### Crystals with the cubic perovskite structure, calculated minimum optical phonon frequency, bulk modulus and Poisson's ratio

For 9 crystals with the cubic perovskite structure, the minimum optical phonon frequency, bulk modulus and Poisson's ratio were computed at the MACE-MPA-0 level in MACE and are listed here.

```
crystal,min. optical phonon at Γ (cm⁻¹),bulk modulus (GPa),Poisson's ratio
SrNbO3,58.8,172,0.31
SrRuO3,81.1,171,0.35
SnPbO3,-113.0,148,0.28
SnSiO3,-82.5,185,0.35
TiSnO3,-196.0,187,0.32
PbZrO3,-131.2,160,0.30
MgTaO3,-205.9,206,0.39
CaTaO3,-125.2,194,0.37
GdTiO3,-95.8,210,0.35
```

The Poisson's ratio ranged from 0.28 for SnPbO3 to 0.39 for MgTaO3. On the whole, the Poisson's ratio tended to be higher where the bulk modulus was higher. An exception to this was found in TiSnO3 compared with SrRuO3: 187 GPa against 171 GPa for the bulk modulus, which is higher for TiSnO3, but 0.32 against 0.35 for the Poisson's ratio, which is lower for TiSnO3. A negative entry in the phonon table marked an imaginary frequency, and such an entry showed that the structure was not stable in this form.